Crystals that contain phosphorus: calculated elastic constant C44 and maximum zone-centre phonon frequency without LO shift

The elastic constant C44 and maximum zone-centre phonon frequency without LO shift given below for 10 crystals that contain phosphorus were obtained from PBEsol calculations performed with the unnamed plane-wave code.

<table>
<tr><th>crystal</th><th>C44 (GPa)</th><th>max. phonon at Γ, no LO shift (cm⁻¹)</th></tr>
<tr><td>GaBP2 (P3m1)</td><td>62.3</td><td>727.00</td></tr>
<tr><td>Al3B2AsP4 (R3m)</td><td>47.9</td><td>706.90</td></tr>
<tr><td>Nb2V2Si4As3P (I4mm)</td><td>84.6</td><td>523.98</td></tr>
<tr><td>Cd2SiSnP4 (I-4)</td><td>46.2</td><td>452.71</td></tr>
<tr><td>Al3CuP2Se2 (P-4m2)</td><td>45.8</td><td>444.64</td></tr>
<tr><td>Li2AuP (P6_3/mmc)</td><td>23.1</td><td>438.35</td></tr>
<tr><td>AlGaInP3 (P3m1)</td><td>36.8</td><td>435.35</td></tr>
<tr><td>AlGa2In3P6 (P3m1)</td><td>30.9</td><td>431.85</td></tr>
<tr><td>AlIn2Sb2P (P3m1)</td><td>21.9</td><td>406.65</td></tr>
<tr><td>In2SbP (P3m1)</td><td>21.1</td><td>303.58</td></tr>
</table>

GaBP2 shows the highest maximum zone-centre phonon frequency without LO shift of all entries, 727.00 cm⁻¹. At the other end of the range lies In2SbP, with 303.58 cm⁻¹. Crystals with a higher maximum zone-centre phonon frequency without LO shift generally also have a higher elastic constant C44, although the trend is not without exceptions. A comparison of GaBP2 and Nb2V2Si4As3P runs against this tendency. GaBP2 has the higher maximum zone-centre phonon frequency without LO shift of the two (727.00 cm⁻¹ against 523.98 cm⁻¹), while its elastic constant C44 (62.3 GPa) is lower than that of Nb2V2Si4As3P (84.6 GPa). The mean maximum zone-centre phonon frequency without LO shift is 394.36 cm⁻¹ for the 4 crystals that contain indium and 548.93 cm⁻¹ for those that do not.